The volume per atom and density of crystals with the rock-salt structure

Calculations with UPET at the PET-OMat-S+D3(BJ) level have now been completed for 15 crystals with the rock-salt structure, and the table gives their volume per atom and density. Unlike the other columns, the mean atomic mass needs no calculation. The formula gives it.

| crystal | volume per atom (Å³) | mean atomic mass (u) | density (g/cm³) |
|---|---|---|---|
| KH | 21.8 | 20.1 | 1.53 |
| LiCl | 15.9 | 21.2 | 2.22 |
| LiF | 7.9 | 13.0 | 2.71 |
| CsCl | 42.5 | 84.2 | 3.29 |
| CaO | 13.8 | 28.0 | 3.38 |
| SrS | 26.9 | 59.8 | 3.70 |
| RbF | 22.8 | 52.2 | 3.81 |
| NaI | 32.2 | 74.9 | 3.86 |
| CaSe | 25.3 | 59.5 | 3.90 |
| MgSe | 20.0 | 51.6 | 4.30 |
| SrSe | 30.1 | 83.3 | 4.60 |
| MgTe | 25.4 | 76.0 | 4.96 |
| BaSe | 36.1 | 108.2 | 4.98 |
| BaTe | 42.8 | 132.5 | 5.14 |
| AgCl | 20.8 | 71.7 | 5.71 |

In this set, BaTe has the largest volume per atom: 42.8 Å³. LiF lies at the other end, with 7.9 Å³. Now compare mean atomic mass and volume per atom. Crystals with a higher mean atomic mass mostly have a larger volume per atom as well. This is a tendency, not a strict rule.

Not every pair follows the trend. For CaO the mean atomic mass is 28.0 u and the volume per atom is 13.8 Å³. For KH they are 20.1 u and 21.8 Å³. So CaO has the higher mean atomic mass, but its volume per atom is smaller. In the series MgSe 20.0 Å³, CaSe 25.3 Å³, SrSe 30.1 Å³, BaSe 36.1 Å³, one element moves down its group. With each step the volume per atom gets larger.